Nitrogen-doped crystals that contain arsenic: substitution energy and gap between filled and empty levels

This table gives calculated values of the substitution energy and gap between filled and empty levels for 10 nitrogen-doped crystals that contain arsenic. The calculations used PBEsol as implemented in VASP.

\begin{tabular}{lrrrr}
\hline
crystal & crystal structure & defect & substitution energy (eV) & gap between filled and empty levels (eV) \\
\hline
GaIn4As5 & R3m & N-doped, cell of 30 atoms & 1.01 & 0.00 \\
GaIn7As8 & Pmm2 & N-doped, cell of 32 atoms & 1.54 & 0.00 \\
Ga5As3P2 & R3m & N-doped, cell of 40 atoms & 1.22 & 0.00 \\
Ga2InAsP2 & P3m1 & N-doped, cell of 24 atoms & 1.35 & 0.00 \\
GaAs & zinc blende & N-doped, cell of 32 atoms & 0.76 & 0.05 \\
AlIn5As2P4 & Cm & N-doped, cell of 36 atoms & 0.79 & 0.20 \\
VZn2AsO7 & Cm & N-doped, cell of 33 atoms & 4.72 & 0.36 \\
Li3AsO4 & Pmn2\_1 & N-doped, cell of 32 atoms & 5.25 & 0.50 \\
Al2AsP & R3m & N-doped, cell of 28 atoms & -0.30 & 1.03 \\
LiAsO3 & R-3 & N-doped, cell of 40 atoms & 4.65 & 1.11 \\
\hline
\end{tabular}

Knowing the gap between filled and empty levels of a crystal in this table says little about its substitution energy. Of the crystals in the table, N-doped Li3AsO4 has the highest substitution energy at 5.25 eV, and N-doped Al2AsP has the lowest, at −0.30 eV.

All defects considered are neutral. Their energies refer to atoms exchanged with the pure elements.